Values of formation energy and mean nearest-neighbour distance for crystals that contain silver

This table contains calculated formation energy and mean nearest-neighbour distance for 15 crystals that contain silver. Method: PBE. Code: the unnamed code. Unlike the other columns, the mean atomic mass requires no calculation beyond the formula.

```
crystal,structure,mean atomic mass (u),formation energy (eV/atom),mean nearest-neighbour distance (Å)
NiAgRu,Fmm2,89.21,0.436,2.5382
In4Co5NiAgPd,Pmm2,85.58,0.178,2.5665
InAg9GeBi,P3m1,113.94,0.051,2.9446
In8Ni3Ag,P422,100.21,-0.077,2.7439
Ti2CuAg,P4mm,66.79,-0.084,2.7027
Sc2Ta2AgAu,Cm,126.11,-0.091,2.9512
KLuAg8Sb4,C2/m,111.72,-0.157,2.8961
InAg3O2,Pmma,78.40,-0.179,2.1309
Ag2GeS3,Cmc2_1,64.09,-0.231,2.3386
LiLa2MgAg4,P4/mmm,92.57,-0.242,3.1467
MgScTlAg,F-43m,95.38,-0.250,3.0160
AlAgTe2,I-42d,97.51,-0.361,2.6978
Li2Ag2SO,Immm,46.28,-0.846,2.1039
SrZrAg2Se4,Cmm2,88.81,-1.009,2.6889
LuAgSeS,I4_1md,98.47,-1.182,2.7069
```

Extremes of mean nearest-neighbour distance: maximum 3.1467 Å (LiLa2MgAg4), minimum 2.1039 Å (Li2Ag2SO). Crystals with a higher mean atomic mass tend to have a larger mean nearest-neighbour distance. The trend does not hold for NiAgRu relative to Ti2CuAg: mean atomic mass 89.21 u against 66.79 u, mean nearest-neighbour distance 2.5382 Å against 2.7027 Å. The crystal with the higher mean atomic mass thus has the smaller mean nearest-neighbour distance.